Films with (001) faces: density of states near the Fermi level and surface energy

For this table we took 9 films with (001) faces and ran r2SCAN calculations in the unnamed code to get their density of states near the Fermi level and surface energy.

| crystal | crystal structure | film | DOS within 0.2 eV of the Fermi level (states/eV per atom) | surface energy (J/m²) |
|---|---|---|---|---|
| Al(001) | fcc | 8.1 Å | 0.4 | 1.1 |
| ZrN(001) | rock salt | 13.7 Å | 0.3 | 1.5 |
| PtSi(001) | Pnma | 15.0 Å | 0.3 | 1.6 |
| Ti2AlO5(001) | Cmcm | 14.5 Å | 0.5 | 1.6 |
| PaC2(001) | I4/mmm | 9.1 Å | 0.7 | 1.6 |
| TiSi2(001) | Fddd | 8.5 Å | 0.7 | 2.0 |
| NbPt8(001) | I4/mmm | 7.8 Å | 1.0 | 2.3 |
| Ta2C(001) | Fd-3m | 8.8 Å | 0.6 | 2.4 |
| TiNiSi(001) | Pnma | 3.5 Å | 1.0 | 2.5 |

For surface energy, the range ran from 1.1 J/m² for Al(001) up to 2.5 J/m² for TiNiSi(001). Crystals whose density of states near the Fermi level was higher usually had a surface energy that was higher as well, with some exceptions. One exception was Al(001) against PtSi(001). Al(001) had the higher density of states near the Fermi level (0.4 states/eV per atom against 0.3 states/eV per atom), yet its surface energy was lower, 1.1 J/m² against 1.6 J/m².